The longitudinal speed of sound, bulk modulus and mean nearest-neighbour distance of 12 crystals that contain osmium were computed at the PET-OMat-S level with UPET. The table below gives the results.

| crystal | structure | longitudinal speed of sound (km/s) | bulk modulus (GPa) | mean nearest-neighbour distance (Å) |
|---|---|---|---|---|
| TiOs | CsCl type | 5.611 | 242.66 | 2.6811 |
| Ti8Mn4BeOs3 | Pm-3m | 5.641 | 180.50 | 2.6167 |
| MnGaPtOs | F-43m | 4.492 | 202.06 | 2.6518 |
| In12FeOs3 | Amm2 | 4.094 | 87.29 | 2.6746 |
| MgOsO3 | R-3 | 5.656 | 175.08 | 2.0048 |
| OsAsP | P2_12_12 | 5.787 | 185.53 | 2.3915 |
| Ta2OsMo | Heusler | 5.082 | 257.23 | 2.7750 |
| Lu3ScOs8 | P3m1 | 4.240 | 219.50 | 2.7453 |
| FeOs2Sn | Heusler | 4.648 | 222.22 | 2.7098 |
| MnGaPtOs | R3m | 4.498 | 202.98 | 2.6511 |
| LiAgOs2O6 | R32 | 5.515 | 176.71 | 2.0038 |
| LuSc3Os8 | P3m1 | 4.572 | 228.85 | 2.7253 |

Crystals with a larger mean nearest-neighbour distance mostly had a higher bulk modulus as well. Against this, In12FeOs3 had a larger mean nearest-neighbour distance than OsAsP (2.6746 Å and 2.3915 Å), while its bulk modulus was lower (87.29 GPa and 185.53 GPa). The comparison of Lu3ScOs8 with TiOs also went against the tendency: with the larger mean nearest-neighbour distance of the two (2.7453 Å against 2.6811 Å), Lu3ScOs8 still had the lower bulk modulus (219.50 GPa against 242.66 GPa).